# Crystals that contain carbon: formation energy, volume per atom and density

Calculated formation energy, volume per atom and density of 10 crystals that contain carbon. Method LDA, program CP2K. The mean atomic mass is not calculated but taken from the formula.

| crystal | structure | mean atomic mass (u) | formation energy (eV/atom) | volume per atom (Å³) | density (g/cm³) |
|---|---|---|---|---|---|
| Mg2C | antifluorite | 20 | 0.61 | 13.1 | 2.6 |
| Si8GeC | Imm2 | 31 | 0.19 | 17.5 | 2.9 |
| MgZnP2C2 | Pmm2 | 29 | 0.27 | 16.1 | 3.0 |
| Si5GeC4 | Cm | 26 | 0.19 | 11.9 | 3.6 |
| Si4Ge3C | P-43m | 43 | 0.22 | 17.4 | 4.1 |
| Si5Ge4C | Imm2 | 44 | 0.15 | 18.0 | 4.1 |
| Zr2Al3C4 | P6_3/mmc | 35 | −0.53 | 11.5 | 5.0 |
| Ge7SnC4 | Cm | 56 | 0.57 | 15.3 | 6.1 |
| SiGePbC | P3m1 | 80 | 0.62 | 18.6 | 7.1 |
| SnC | P6_3mc | 65 | 0.83 | 15.2 | 7.1 |

Where mean atomic mass is higher, density is mostly higher as well. An exception is Si8GeC: its mean atomic mass is higher than that of Si5GeC4 (31 u against 26 u), yet its density is lower (2.9 g/cm³ against 3.6 g/cm³). Si8GeC is less dense than Si5GeC4 despite its heavier atoms, because they take up more room: 17.5 Å³ per atom against 11.9 Å³.